Computed minimum direct gaps for crystals of two elements

With WC+SOC in Elk, the minimum direct gaps were calculated for 13 crystals of two elements, and the table collects the results. All structures used here had previously been relaxed with PBEsol. The mean atomic mass is not a result of the calculations but follows from the formula.

```json
[
  {"crystal": "CdTe (zinc blende)", "minimum direct gap (eV)": 0.3, "mean atomic mass (u)": 120.0},
  {"crystal": "CdSe (wurtzite)", "minimum direct gap (eV)": 0.4, "mean atomic mass (u)": 95.7},
  {"crystal": "GaP (zinc blende)", "minimum direct gap (eV)": 1.7, "mean atomic mass (u)": 50.3},
  {"crystal": "MgTe (zinc blende)", "minimum direct gap (eV)": 2.1, "mean atomic mass (u)": 76.0},
  {"crystal": "CaSe (rock salt)", "minimum direct gap (eV)": 2.7, "mean atomic mass (u)": 59.5},
  {"crystal": "BeTe (zinc blende)", "minimum direct gap (eV)": 3.3, "mean atomic mass (u)": 68.3},
  {"crystal": "KBr (rock salt)", "minimum direct gap (eV)": 4.3, "mean atomic mass (u)": 59.5},
  {"crystal": "KBr (P6_3/mmc)", "minimum direct gap (eV)": 4.3, "mean atomic mass (u)": 59.5},
  {"crystal": "KBr (zinc blende)", "minimum direct gap (eV)": 4.4, "mean atomic mass (u)": 59.5},
  {"crystal": "MgF2 (fluorite)", "minimum direct gap (eV)": 6.9, "mean atomic mass (u)": 20.8},
  {"crystal": "BaF2 (fluorite)", "minimum direct gap (eV)": 7.0, "mean atomic mass (u)": 58.4},
  {"crystal": "SrF2 (fluorite)", "minimum direct gap (eV)": 7.1, "mean atomic mass (u)": 41.9},
  {"crystal": "CaF2 (fluorite)", "minimum direct gap (eV)": 7.6, "mean atomic mass (u)": 26.0}
]
```

No crystal in the table exceeds the minimum direct gap of CaF2 (7.6 eV), and none falls below that of CdTe (0.3 eV). Crystals with a higher mean atomic mass tend to have a smaller minimum direct gap. A counterexample is KBr (rock salt), whose mean atomic mass of 59.5 u is higher than the 50.3 u of GaP, while its minimum direct gap, 4.3 eV, is larger than the 1.7 eV found for GaP. A further exception is SrF2. Its mean atomic mass of 41.9 u is higher than that of MgF2 (20.8 u), yet its minimum direct gap of 7.1 eV is larger than the 6.9 eV of MgF2. CaSe and BaF2 have nearly the same mean atomic mass, 59.5 u and 58.4 u, but clearly different values of minimum direct gap, 2.7 eV and 7.0 eV. The mean minimum direct gap is 7.2 eV for the 4 crystals that contain fluorine and 2.6 eV for all others.